Summary of minimum direct gaps in crystals that contain oxygen

For 14 crystals that contain oxygen, we calculated the minimum direct gaps with HSE06@PBE, using GPAW, and collect the results here. Prior to these calculations, each structure was relaxed using PBEsol. Unlike the other columns, the mean atomic mass follows directly from the formula.

| crystal | structure | mean atomic mass (u) | minimum direct gap (eV) |
|---|---|---|---|
| Bi4INO4 | C2/m | 104 | 1.1 |
| ZrHfPb2O6 | I4/m | 78 | 3.3 |
| Ta2Cd2O7 | Fd-3m | 64 | 4.1 |
| Sr3Hf2SnO9 | P-3m1 | 59 | 6.3 |
| SrZr2PbO6 | Pmm2 | 57 | 5.0 |
| MgTa2O6 | P4_2/mnm | 54 | 4.8 |
| BaGeO3 | R-3m | 52 | 3.9 |
| YInO3 | P3m1 | 50 | 3.5 |
| Hf2SiGeO8 | C2 | 49 | 6.3 |
| Sr2ZrSnO6 | P4/m | 48 | 5.7 |
| YGa2InO6 | P-3m1 | 44 | 3.7 |
| NaSbO3 | P4/mbm | 39 | 2.9 |
| GeCO4 | P2 | 25 | 5.9 |
| Na3ClO | Pm-3m | 24 | 3.7 |

Within this set, minimum direct gap and mean atomic mass appear unrelated. The 3 crystals that contain strontium have a mean minimum direct gap of 5.7 eV, the others 3.9 eV.

These results say nothing about whether each crystal can be made, and some are known only on paper.